## Worked example: maximum shift of a host atom, defect formation energy and outward shift of the neighbours of point defects in crystals that contain tin

For this exercise we calculated the maximum shift of a host atom, defect formation energy and outward shift of the neighbours of 17 point defects in crystals that contain tin with PBE+D3(BJ), using GPAW, and collected the results in the table.

| crystal | crystal structure | defect | max. shift of a host atom (Å) | defect formation energy (eV) | mean outward shift of neighbours (Å) |
|---|---|---|---|---|---|
| Sn3SeS5 | P3m1 | Sn vacancy (site 1 of 3), cell of 35 atoms | 1.2 | 3.5 | −0.264 |
| TiSn3Se8 | P2/m | Sn vacancy (site 2 of 2), cell of 23 atoms | 0.8 | 2.3 | −0.203 |
| CuSn3O4 | P4mm | O vacancy (next to 2 Cu), cell of 31 atoms | 0.2 | 2.2 | −0.179 |
| TiSnSe4 | P2/m | Ti vacancy, cell of 23 atoms | 0.7 | 4.2 | −0.153 |
| Hf3SnS8 | P-3m1 | Hf vacancy (site 2 of 2), cell of 35 atoms | 0.1 | 9.4 | −0.118 |
| ZnSnSe2 | R3m | Sn-on-Se antisite (next to 3 Sn), cell of 28 atoms | 0.1 | 1.4 | −0.116 |
| Sn2I3Br | P3m1 | Sn vacancy (next to 6 I), cell of 23 atoms | 0.2 | 2.3 | −0.100 |
| Sn4Se7S | Pm | S-on-Sn antisite (site 3 of 4), cell of 24 atoms | 0.1 | 2.2 | −0.084 |
| GeSnSe3S | P3m1 | S-on-Sn antisite, cell of 24 atoms | 0.1 | 2.2 | −0.081 |
| TiSnTeS3 | P3m1 | Ti vacancy, cell of 23 atoms | 0.3 | 4.1 | −0.051 |
| NbSnSe4 | P-3m1 | Se vacancy (next to 3 Sn), cell of 23 atoms | 0.5 | 1.3 | −0.050 |
| Sn2Se3S | C2/m | S-on-Se antisite (site 2 of 3), cell of 24 atoms | 0.0 | −0.2 | −0.021 |
| Hf2SnS6 | P-3m1 | S vacancy (site 1 of 3), cell of 35 atoms | 0.1 | 4.3 | 0.059 |
| ZrSnS4 | P-3m1 | S vacancy (next to 3 Zr), cell of 23 atoms | 0.1 | 3.9 | 0.067 |
| SnSeS | P3m1 | S vacancy, cell of 26 atoms | 0.8 | 1.9 | 0.074 |
| ZrSnSe4 | P-3m1 | Se vacancy (next to 3 Zr), cell of 23 atoms | 0.1 | 3.5 | 0.079 |
| TiSnSeS3 | P3m1 | S vacancy (site 3 of 3), cell of 23 atoms | 0.3 | 2.5 | 0.281 |

The defect formation energy ranges from −0.2 eV for the S-on-Se antisite in Sn2Se3S to 9.4 eV for the Hf vacancy in Hf3SnS8. For these crystals, the outward shift of the neighbours and the defect formation energy appear to vary independently of each other. Although the Hf vacancy in Hf3SnS8 and the Sn-on-Se antisite in ZnSnSe2 agree closely in outward shift of the neighbours (−0.118 Å and −0.116 Å), the defect formation energy of the Hf vacancy in Hf3SnS8 is 9.4 eV and that of the Sn-on-Se antisite in ZnSnSe2 is 1.4 eV. All defects here are neutral. Their energies refer to atoms exchanged with the pure elements.